VASP 6.6.1 calculations at the r2SCAN level gave the maximum shift of a host atom and density of states near the Fermi level of the 12 point defects in crystals that contain titanium listed here.

```
crystal    crystal structure                                      defect  max. shift of a host atom (Å)  DOS within 0.4 eV of the Fermi level (states/eV per atom)
Ti2N                P4_2/mnm                 N vacancy, cell of 23 atoms                           0.07                                                        0.6
TiN                rock salt                 N vacancy, cell of 31 atoms                           0.07                                                        0.4
Ba2TiNbO6             P4/mmm           Ti interstitial, cell of 31 atoms                           0.46                                                        0.3
Ti2AlCu                 Pmmm                Cu vacancy, cell of 31 atoms                           0.17                                                        0.9
HfTiC2                  R-3m         Hf-on-Ti antisite, cell of 28 atoms                           0.04                                                        0.1
TiNbMoSi6                 P2                Mo vacancy, cell of 35 atoms                           0.14                                                        0.3
HfTi3N4                Pm-3m            O interstitial, cell of 33 atoms                           0.53                                                        0.4
HfTiCN                P4/mmm                 C vacancy, cell of 31 atoms                           0.13                                                        0.3
ZrTiNbN3                Imm2         Nb-on-Zr antisite, cell of 30 atoms                           0.14                                                        0.4
TiRh3             Cu3Au type                Rh vacancy, cell of 31 atoms                           0.02                                                        0.9
Hf3TiC4                 Pmmm  Hf vacancy (site 2 of 2), cell of 31 atoms                           0.10                                                        0.2
TiW                CsCl type          Ti-on-W antisite, cell of 32 atoms                           0.04                                                        1.4
```

The maximum shift of a host atom is largest for the O interstitial in HfTi3N4 (0.53 Å) and smallest for the Rh vacancy in TiRh3 (0.02 Å). Knowing the density of states near the Fermi level of a crystal in this table says little about its maximum shift of a host atom.